Below are elastic constant C11 and Poisson's ratio for 16 crystals of space group P4/mmm. They come from calculations with EAM, carried out in LAMMPS 22 Jul 2025.

```
crystal	C11 (GPa)	Poisson's ratio
CoCu6Ag	128.2	0.3838
Al5Ag3	130.9	0.3706
Ag6AuPd	137.8	0.3571
MgZr2Ti	167.6	0.3545
FeCo2Cu	171.4	0.3382
Cu2AgAu	174.4	0.3958
Fe3Co2Ni	191.3	0.3413
Fe4Co5Ni	203.2	0.3503
TiAgPt2	214.2	0.3876
Fe2Ni9Pt	228.1	0.3229
Co2NiPt	235.1	0.3660
Ta5Mo3	289.5	0.3288
Fe3Ni4Pt	294.9	0.3516
Ta3W	341.8	0.3313
Ta5W4Mo	343.7	0.3157
WMo3	468.7	0.3056
```

The elastic constant C11 is highest for WMo3, with 468.7 GPa, and lowest for CoCu6Ag, with 128.2 GPa. Crystals with a higher Poisson's ratio tend to have a lower elastic constant C11, though not in every case. The tendency does not hold for Co2NiPt and FeCo2Cu. Although Co2NiPt has the higher Poisson's ratio, 0.3660 compared with 0.3382, its elastic constant C11 of 235.1 GPa is higher than the 171.4 GPa of FeCo2Cu.